For 9 crystals that contain barium, the effective electron mass and band gap were computed with the unnamed code using r2SCAN. The values are collected in the table below. Relaxation of the crystal structures had been carried out with PBEsol before the present calculations. The mean atomic mass is not a calculated result. It follows directly from the chemical formula.

| crystal | mean atomic mass (u) | electron mass (mₑ) | band gap (eV) |
|---|---|---|---|
| Ba3ZrSn2O9 (P4/mmm) | 59.0 | 0.282 | 2.32 |
| Ba2ZrPbO6 (I4/m) | 66.9 | 0.376 | 2.70 |
| Ba3ZrHf2O9 (P4/mmm) | 66.9 | 0.538 | 3.93 |
| Ba2CaZr3O9 (Cmmm) | 48.8 | 0.519 | 3.81 |
| Ba2HfPbO6 (I4/m) | 75.6 | 0.394 | 2.78 |
| Ba2ZnH6 (I4/mmm) | 38.5 | 0.459 | 2.10 |
| BaCaHf2O6 (Pm) | 63.0 | 0.581 | 4.12 |
| BaCaHf2O6 (P4/mmm) | 63.0 | 0.494 | 4.27 |
| BaCaSn2O6 (Pm) | 51.1 | 0.223 | 1.94 |

The effective electron mass ranges from 0.223 mₑ for BaCaSn2O6 to 0.581 mₑ for BaCaHf2O6 (Pm). The table shows a general tendency for the effective electron mass to rise with the band gap, even if individual crystals depart from it. A comparison of Ba2ZrPbO6 with Ba2ZnH6 runs the other way. With 2.70 eV against 2.10 eV, the band gap of Ba2ZrPbO6 is larger, while its effective electron mass, 0.376 mₑ against 0.459 mₑ, is smaller. Another departure concerns BaCaHf2O6 (P4/mmm), whose band gap of 4.27 eV is larger than the 3.93 eV of Ba3ZrHf2O9. Even so, the effective electron mass of BaCaHf2O6 (P4/mmm) (0.494 mₑ) is smaller than that of Ba3ZrHf2O9 (0.538 mₑ). Averaged over the 4 crystals that contain hafnium, the effective electron mass is 0.502 mₑ, whereas the others average 0.372 mₑ.